Calculated distance to the site's neighbours and change in volume per atom of bismuth-doped crystals

All values in the table were calculated with PET-MAD-S 1.6 in UPET 0.3.1 and give the distance to the site's neighbours and change in volume per atom of 8 bismuth-doped crystals.

```
crystal        crystal structure                      defect  mean distance to neighbours (Å)  change in volume (%)
Au2Pb                cubic Laves  Bi-doped, cell of 24 atoms                             3.38                −0.006
SnS2                       Fd-3m  Bi-doped, cell of 24 atoms                             2.78                 2.809
PbSe2                     I4/mcm  Bi-doped, cell of 24 atoms                             3.11                −0.804
InCuSe2                    I-42d  Bi-doped, cell of 32 atoms                             2.82                 1.649
Ag2HgSnTe2Se2               Fmm2  Bi-doped, cell of 32 atoms                             2.95                 1.195
SiGe                          Pm  Bi-doped, cell of 24 atoms                             2.63                 3.732
Si3Ge5Sn2                   Imm2  Bi-doped, cell of 30 atoms                             2.73                 3.217
Pb3TeSe2                    C2/m  Bi-doped, cell of 30 atoms                             3.18                 1.230
```

Crystals with a larger distance to the site's neighbours tend to have a smaller change in volume per atom. One exception is Bi-doped Au2Pb, whose distance to the site's neighbours (3.38 Å) is larger than that of Bi-doped PbSe2 (3.11 Å) while its change in volume per atom (−0.006 %) is larger than that of Bi-doped PbSe2 (−0.804 %).

For the 3 crystals that contain lead, the mean change in volume per atom is 0.140 %, compared with 2.520 % for the rest. The change in volume per atom ranges from −0.804 % for Bi-doped PbSe2 to 3.732 % for Bi-doped SiGe.